For this exercise I calculated the lattice parameter a and density of 10 crystals of space group R-3m that contain aluminium with MEAM, running LAMMPS 22 Jul 2025, and collected the results in the table below. Only the mean atomic mass is not a calculated result here. The formula determines it.

```
crystal  mean atomic mass (u)  a (Å)  density (g/cm³)
Al4Ni3                   40.6   2.73             4.97
AlNi                     42.8   2.74             5.54
AlCo                     43.0   2.79             5.38
Al3Ni                    34.9   2.81             3.95
Al4Co                    33.4   2.89             3.69
MgAl7                    26.6   2.92             2.56
AlPt                    111.0   2.95            12.51
MgAl4                    26.4   2.95             2.47
TiAlN2                   25.7   2.99             4.57
MgAl                     25.6   3.08             2.14
```

On the whole, mean atomic mass falls as lattice parameter a rises in this table, though not in every case. Among the exceptions I count AlPt and Al3Ni. Here the crystal with the larger lattice parameter a, AlPt (2.95 Å against 2.81 Å), has the higher mean atomic mass (111.0 u against 34.9 u). Another pair that breaks the pattern is AlCo and Al4Ni3. Of the two, AlCo has the larger lattice parameter a (2.79 Å against 2.73 Å), but its mean atomic mass of 43.0 u is higher than the 40.6 u found for Al4Ni3. A mean lattice parameter a of 2.76 Å holds for the 3 crystals that contain nickel, and one of 2.94 Å for all others. No crystal in the table has a lattice parameter a above that of MgAl (3.08 Å) or below that of Al4Ni3 (2.73 Å).